## Results for crystals of space group Fddd: formation energy and mean nearest-neighbour distance

I computed the formation energy and mean nearest-neighbour distance of 12 crystals of space group Fddd at the PET-OMat-S level with UPET 0.3.1, and the table below summarizes the values.

| crystal | formation energy (eV/atom) | mean nearest-neighbour distance (Å) |
|---|---|---|
| Rb2Pd3Se4 | −0.73 | 2.7660 |
| NbSn2 | −0.17 | 2.9029 |
| RuB2 | −0.10 | 2.0164 |
| HfSi2 | −0.47 | 2.6395 |
| VPdPt | −0.44 | 2.6900 |
| NbSi2 | −0.55 | 2.5688 |
| Al2Ru | −0.66 | 2.5927 |
| SrN6 | −0.29 | 1.4031 |
| Cs2LiVS4 | −1.24 | 2.5605 |
| K2TaAgS4 | −1.05 | 2.6064 |
| Mg2Nb | 0.45 | 2.8140 |
| Rb2LiVS4 | −1.20 | 2.5206 |

Of the crystals in the table, Mg2Nb has the highest formation energy (0.45 eV/atom) and Cs2LiVS4 the lowest (−1.24 eV/atom). In this table I see no clear relation between the mean nearest-neighbour distance and the formation energy. Separating the 3 crystals that contain sulfur from the rest gives mean formation energies of −1.16 eV/atom and −0.33 eV/atom, respectively.